### Niobium-doped crystals: change in volume per atom, distance to the site's neighbours and gap between filled and empty levels

This record gives calculated change in volume per atom, distance to the site's neighbours and gap between filled and empty levels for 8 niobium-doped crystals. The calculations were run in the unnamed plane-wave code with HSE06.

| crystal | crystal structure | defect | change in volume (%) | mean distance to neighbours (Å) | gap between filled and empty levels (eV) |
|---|---|---|---|---|---|
| SiO2 | P3_221 | Nb-doped, cell of 27 atoms | 7.6 | 1.9041 | 2.812 |
| SiN2 | Pa-3 | Nb-doped, cell of 48 atoms | 3.0 | 2.0703 | 1.830 |
| ZnS | P6_3mc | Nb-doped, cell of 32 atoms | 1.5 | 2.4528 | 0.062 |
| LaVO4 | I4_1/amd | Nb-doped, cell of 36 atoms | 1.5 | 1.8306 | 4.790 |
| TaAs | I4_1md | Nb-doped, cell of 36 atoms | 0.0 | 2.6067 | 0.000 |
| LaTaO4 | Cmc2_1 | Nb-doped, cell of 24 atoms | −0.2 | 1.9832 | 4.812 |
| Cu2ZnSnSe4 | I-42m | Nb-doped, cell of 40 atoms | −0.3 | 2.4808 | 0.757 |
| Cu2ZnSnS4 | I-42m | Nb-doped, cell of 32 atoms | −0.6 | 2.3560 | 0.834 |

The upper end of the gap between filled and empty levels range was 4.812 eV, for Nb-doped LaTaO4. The lower end was 0.000 eV, for Nb-doped TaAs. Crystals with a larger gap between filled and empty levels generally had a smaller distance to the site's neighbours. Nb-doped LaTaO4 and Nb-doped SiO2 went against this trend. Nb-doped LaTaO4 had the larger gap between filled and empty levels of the two (4.812 eV against 2.812 eV), yet its distance to the site's neighbours was larger: 1.9832 Å against 1.9041 Å. Averaged over the 3 crystals that contain oxygen, the gap between filled and empty levels was 4.138 eV. For the rest it was 0.697 eV.